**Table of effective electron mass, density, band gap and mean nearest-neighbour distance for crystals that contain nitrogen**

The following table contains the calculated effective electron mass, density, band gap and mean nearest-neighbour distance for 14 crystals that contain nitrogen. All values were obtained with r2SCAN+D3(BJ) in the unnamed plane-wave code.

| crystal | electron mass (mₑ) | density (g/cm³) | band gap (eV) | mean nearest-neighbour distance (Å) |
|---|---|---|---|---|
| H4CSN2 (Pnma) | 1.449 | 1.51 | 3.68 | 1.14 |
| TeH4CN2 (Pnma) | 1.103 | 2.62 | 2.94 | 1.19 |
| H4C9SN2 (C2/m) | 1.731 | 1.70 | 0.69 | 1.24 |
| CuC2N3 (Cmcm) | 0.371 | 2.79 | 2.35 | 1.29 |
| SiC3N4 (Pm) | 0.726 | 3.37 | 1.78 | 1.49 |
| GaB2N3 (R32) | 0.715 | 3.43 | 1.08 | 1.53 |
| SiCN2 (Pmn2_1) | 0.593 | 3.19 | 1.97 | 1.53 |
| HgH4C3I2N (P-1) | 1.169 | 4.33 | 2.50 | 1.56 |
| AsPN2F4 (Cm) | 0.829 | 3.08 | 4.82 | 1.61 |
| Hf2GeN4 (I-42d) | 0.525 | 9.13 | 2.09 | 1.91 |
| AlGaInN3 (Cc) | 0.209 | 5.79 | 2.17 | 1.94 |
| Ga2InN3 (I-4m2) | 0.115 | 6.53 | 1.07 | 1.99 |
| ScInN2 (P3m1) | 0.218 | 5.27 | 1.83 | 2.11 |
| Sc4In3N7 (C2/m) | 0.541 | 6.26 | 1.28 | 2.24 |

Crystals with a higher density generally had a larger mean nearest-neighbour distance, although the trend was not strict. The trend was broken by Hf2GeN4 and ScInN2: although the density was higher for Hf2GeN4 (9.13 g/cm³) than for ScInN2 (5.27 g/cm³), the mean nearest-neighbour distance of Hf2GeN4 was smaller, at 1.91 Å against 2.11 Å. With 2.24 Å, Sc4In3N7 showed the largest mean nearest-neighbour distance of all entries. At the other end, the mean nearest-neighbour distance of H4CSN2 was 1.14 Å. Not all of the crystals considered here are known to be accessible in practice, since some exist only on paper, and calculations of this kind do not settle the question.